**Point defects in crystals that contain silver compared by outward shift of the neighbours and maximum shift of a host atom**

I run PBEsol calculations in VASP for 15 point defects in crystals that contain silver, and the table shows the resulting outward shift of the neighbours and maximum shift of a host atom.

| crystal | crystal structure | defect | mean outward shift of neighbours (Å) | max. shift of a host atom (Å) |
|---|---|---|---|---|
| CdAg3 | P6_3/mmc | Ag-on-Cd antisite, cell of 24 atoms | -0.01 | 0.02 |
| Ag | R-3m | Ag vacancy (site 1 of 2), cell of 26 atoms | -0.03 | 0.03 |
| ZrAg | R-3m | Ag-on-Zr antisite, cell of 32 atoms | 0.00 | 0.05 |
| Na3In2Ag | Fd-3m | Ag vacancy, cell of 23 atoms | -0.04 | 0.05 |
| MgAg | P3m1 | Mg vacancy (site 2 of 6), cell of 47 atoms | -0.02 | 0.06 |
| Al3Ag | Cmmm | Ag-on-Al antisite (next to 4 Ag and 8 Al), cell of 32 atoms | 0.00 | 0.06 |
| Al2CoAg | P4/mmm | Al vacancy, cell of 31 atoms | 0.05 | 0.14 |
| Ti2Ag2SiGe | Pmn2_1 | Si-on-Ag antisite (next to 2 Ag, 3 Ge, 1 Si and 6 Ti), cell of 24 atoms | -0.05 | 0.15 |
| CoAgO2 | R-3m | Co-on-Ag antisite, cell of 28 atoms | -0.23 | 0.23 |
| AgAuTe4 | P2/c | Te vacancy (3-fold site), cell of 23 atoms | 0.12 | 0.26 |
| LaAg2 | cubic Laves | Ag-on-La antisite, cell of 24 atoms | -0.04 | 0.27 |
| NaAgSe | P4/nmm | Ag vacancy, cell of 23 atoms | 0.02 | 0.29 |
| Ag2O | Pn-3m | Ag vacancy, cell of 23 atoms | -0.29 | 0.29 |
| Sc2TiAgN4 | P-6m2 | Ti vacancy, cell of 31 atoms | 0.35 | 0.52 |
| Ag2S | Cmcm | Ag-on-S antisite, −1% biaxial strain in the (001) plane, cell of 24 atoms | 0.02 | 1.05 |

The outward shift of the neighbours tells you little about the maximum shift of a host atom here. The two show no clear link in this table. Of all the crystals here, the Ti vacancy in Sc2TiAgN4 comes out with the largest outward shift of the neighbours (0.35 Å), while the Ag vacancy in Ag2O has the smallest (-0.29 Å).